The table gives outward shift of the neighbours and density of states near the Fermi level for 14 point defects in crystals that contain silver, calculated with PBEsol in the unnamed code.

```
crystal       crystal structure                                                                      defect  mean outward shift of neighbours (Å)  DOS within 0.4 eV of the Fermi level (states/eV per atom)
Cu2Ag10Sn3Sb                 Pm                                 Ag vacancy (site 6 of 10), cell of 31 atoms                                 −0.04                                                       0.28
Ni2CuAg3Sn2                Amm2                                         Ni-on-Cu antisite, cell of 32 atoms                                 −0.06                                                       0.48
Ca2AgAuSb4                P-4m2                                                Au vacancy, cell of 31 atoms                                 −0.04                                                       0.51
Ag5Pb2O6                  P-31m                                         Ag-on-Pb antisite, cell of 26 atoms                                  0.01                                                       0.20
Ca2In8Ag                 P4/mmm                                                Ca vacancy, cell of 32 atoms                                 −0.10                                                       0.43
Ag2GeO3                    Pmmn                                                Ge vacancy, cell of 23 atoms                                  0.35                                                       0.43
In4AgSbSe8                  R3m                        Se vacancy (next to 3 In and 1 Sb), cell of 27 atoms                                 −0.09                                                       0.12
YMgAg                     P-62m                                         Mg-on-Ag antisite, cell of 27 atoms                                  0.10                                                       0.87
ScAgGe                    P-62m                 Ag-on-Ge antisite (next to 3 Ag and 6 Sc), cell of 27 atoms                                  0.04                                                       0.41
SrNiAgAs2                 I-4m2  As-on-Ag antisite, +2% biaxial strain in the (001) plane, cell of 25 atoms                                  0.04                                                       0.43
SrAg2Si2                 I4/mmm                                         Ag-on-Si antisite, cell of 25 atoms                                  0.16                                                       0.33
Ag2Te                    P2_1/c                                  Ag vacancy (8-fold site), cell of 23 atoms                                 −0.03                                                       0.28
Ag3BiTe4                   C2/m                           Bi-on-Ag antisite (site 2 of 2), cell of 24 atoms                                  0.14                                                       0.40
TaCr3Ag2S8                 R-3m                                                Ag vacancy, cell of 27 atoms                                 −0.12                                                       0.35
```

No clear link between outward shift of the neighbours and density of states near the Fermi level appears here. At the ends of the outward shift of the neighbours range stand the Ag vacancy in TaCr3Ag2S8, with −0.12 Å, and the Ge vacancy in Ag2GeO3, with 0.35 Å.